### Data for crystals that contain sulfur: calculated volumes per atom

This table collects calculated volumes per atom for 12 crystals that contain sulfur. The method throughout is PET-MAD-S 1.6, and the program is UPET 0.3.1. The mean atomic mass is not a result of the calculations. It follows directly from the chemical formula.

| crystal | structure | volume per atom (Å³) | mean atomic mass (u) |
|---|---|---|---|
| Sr3Nb2S7 | C2/m | 23.7 | 56.09 |
| AlInS3 | R32 | 19.7 | 47.60 |
| Cd2BiAsS6 | P312 | 25.2 | 70.11 |
| BaHfS3 | P3m1 | 25.2 | 82.40 |
| KSbS2 | C2/c | 29.8 | 56.24 |
| ZrS2 | Pca2_1 | 20.2 | 51.78 |
| ZnCd3SeS3 | P3m1 | 24.7 | 72.22 |
| Li2Pd3SN8 | R-3m | 10.5 | 34.09 |
| InCd2SbS4Br2 | Cm | 27.0 | 74.94 |
| Zn4SeS3 | P-43m | 20.4 | 54.58 |
| Sn3PbSeS3 | P4/mmm | 26.0 | 92.31 |
| Ag3AsS4 | I-42m | 22.8 | 65.85 |

As a rule, crystals with a larger volume per atom also have a higher mean atomic mass, though the tendency is not strict. One exception is KSbS2. Its volume per atom is larger than that of BaHfS3 (29.8 Å³ against 25.2 Å³), yet its mean atomic mass is lower (56.24 u against 82.40 u). Of the crystals listed, KSbS2 has the largest volume per atom, at 29.8 Å³, and Li2Pd3SN8 has the smallest volume per atom, at 10.5 Å³. The calculations say nothing about whether each of these crystals can actually be made, and some of them exist only on paper.